### Change in volume per atom and distance to the site's neighbours of point defects in crystals that contain phosphorus

For 13 point defects in crystals that contain phosphorus we calculated the change in volume per atom and distance to the site's neighbours with PBEsol+D3(BJ), using GPAW 26.7.0, and the results are collected in the following table.

```
crystal      crystal structure                      defect  change in volume (%)  mean distance to neighbours (Å)
Al2Ga3InP6                Pmm2                     16.7% S                -0.010                            2.364
GaP                zinc blende                    6.25% Se                 0.816                            2.512
Ga2In2SbP3                Amm2                    16.7% Si                 0.315                            2.482
Ga2AsP                     R3m                    12.5% Si                -0.877                            2.336
AlGa2AsP2                 P3m1  Mg-doped, cell of 24 atoms                 0.947                            2.501
Al2PN                      R3m   O-doped, cell of 28 atoms                 1.021                            2.116
GaInP2                    P3m1                      25% Cd                -0.749                            2.475
GaAlP2                    P3m1  Si-doped, cell of 36 atoms                 0.549                            2.388
B6P                       R-3m  Si-doped, cell of 28 atoms                 1.407                            1.960
Al5GaAs3P3                P3m1   S-doped, cell of 36 atoms                -0.290                            2.419
Al2Ga4As3P3               P3m1  Ge-doped, cell of 36 atoms                 0.631                            2.420
ZnSiP2                   I-42d                      25% Sn                 4.401                            2.458
AlGaIn2P4                   Pm                      25% Si                 2.275                            2.495
```

- In this table the distance to the site's neighbours and the change in volume per atom are not related in any clear way.
- The distance to the site's neighbours is almost identical for GaInP2 with 25% Cd and AlGaIn2P4 with 25% Si, 2.475 Å against 2.495 Å, yet their changes in volume per atom differ clearly, -0.749 % against 2.275 %.
- The mean distance to the site's neighbours is 2.439 Å for the 10 crystals that contain gallium and 2.178 Å for those that do not.
- The distance to the site's neighbours spans from 1.960 Å for Si-doped B6P to 2.512 Å for GaP with 6.25% Se.